The workflow computed maximum atomic spin moments for 9 crystals that contain cobalt. It used PBEsol as the method and SIESTA as the program. The results are collected in the following table. The calculations start from structures that had already been relaxed with r2SCAN. The column for mean atomic mass does not come from the calculations. It is derived from the formula of each crystal.

| crystal | structure | mean atomic mass (u) | max. spin moment of an atom (μB) |
|---|---|---|---|
| Mn2AlCo | F-43m | 48.95 | 3.23 |
| TiCo2SnO6 | R3 | 38.04 | 2.54 |
| TiCoO3 | R-3 | 30.96 | 2.52 |
| Ti2CoNiO6 | R3 | 30.94 | 2.51 |
| CoNi6Pt | Pmm2 | 75.77 | 1.87 |
| Co4PtGe | P-6m2 | 83.91 | 1.64 |
| HfCo3 | R-3m | 88.82 | 1.11 |
| Nb2Co3Ru | P6_3/mmc | 77.28 | 0.17 |
| TaCo2Ni | R-3m | 89.38 | 0.15 |

The largest maximum atomic spin moment in the table is that of Mn2AlCo, 3.23 μB. The smallest is that of TaCo2Ni, 0.15 μB. The mean atomic mass and the maximum atomic spin moment mostly move in opposite directions. Where the mean atomic mass is higher, the maximum atomic spin moment is usually smaller. The tendency does not hold for every pair. For Mn2AlCo, the mean atomic mass is higher than for Ti2CoNiO6 (48.95 u and 30.94 u), but the maximum atomic spin moment is larger (3.23 μB and 2.51 μB). Compare CoNi6Pt with Nb2Co3Ru. Their mean atomic mass values, 75.77 u and 77.28 u, are nearly the same. Their maximum atomic spin moment values, 1.87 μB and 0.17 μB, are clearly different.